# Calculated maximum atomic spin moment and distance to the site's neighbours of point defects in crystals that contain tantalum

For this numerical experiment the maximum atomic spin moment and distance to the site's neighbours of 9 point defects in crystals that contain tantalum were calculated with r2SCAN, using the unnamed code, and the results are collected in the following table.

```
crystal    crystal structure                      defect  max. spin moment of an atom (μB)  mean distance to neighbours (Å)
Ba5Ta4O15              P-3m1  Cs-doped, cell of 24 atoms                               0.1                            2.920
TaBiO4                   P-1   P-doped, cell of 24 atoms                               0.5                            2.522
YTaO4                   C2/c                    12.5% Mo                               0.5                            1.874
KTaO3       cubic perovskite                     4.17% N                               0.6                            2.024
K2TaSbO6              P4/mmm                     3.33% N                               0.6                            2.030
TaAlCo2              Heusler  Ni-doped, cell of 32 atoms                               1.3                            2.583
TaNb2Co3              P4/mmm   V-doped, cell of 24 atoms                               1.7                            2.625
Ta2VO6              P4_2/mnm   F-doped, cell of 36 atoms                               2.2                            2.194
TaNbC2                  R-3m  Mn-doped, cell of 28 atoms                               3.3                            2.208
```

At the upper end of the maximum atomic spin moment values stands Mn-doped TaNbC2 with 3.3 μB, and at the lower end stands Cs-doped Ba5Ta4O15 with 0.1 μB. Comparing the maximum atomic spin moment with the distance to the site's neighbours, we find no consistent pattern in these data. For the 6 crystals that contain oxygen, the mean maximum atomic spin moment is 0.8 μB, and for all other crystals in the table it is 2.1 μB.